This table covers bulk modulus, elastic constant C44, Drude plasma energy and elastic constant C13 for 9 crystals that contain titanium. The numbers come from calculations. They were run in the unnamed plane-wave code with PBEsol.

```
crystal   structure  bulk modulus (GPa)  C44 (GPa)  Drude plasma energy (eV)  C13 (GPa)
TiW4           R-3m              276.73     130.09                      5.64     204.89
Ti2TaRu3     P4/mmm              244.70      95.50                      4.21     182.99
TiTa3Ru2     P4/mmm              229.01      97.56                      3.72     182.42
TiAlC2         R-3m              227.56      86.89                      5.69     164.22
TiTaC           R3m              198.39      15.95                      4.59     119.14
TiNb2Al      P4/mmm              150.80      62.41                      4.35     113.02
TiNbAl2      I4/mmm              138.56     122.39                      4.73     108.83
ScTi5         P-62m              104.16      45.33                      2.92      69.32
Ti2In      P6_3/mmc              116.05      50.83                      3.34      48.85
```

The elastic constant C13 tends to follow the bulk modulus. Crystals whose bulk modulus is higher mostly have an elastic constant C13 that is higher. Not every pair fits. Ti2In has the higher bulk modulus, 116.05 GPa compared with 104.16 GPa for ScTi5. Its elastic constant C13, 48.85 GPa, is lower than the 69.32 GPa of ScTi5. Group the crystals by whether they contain tantalum. The 3 that do average 224.03 GPa in bulk modulus. The others average 168.98 GPa. Among these crystals, TiW4 has the highest bulk modulus. ScTi5 has the lowest one.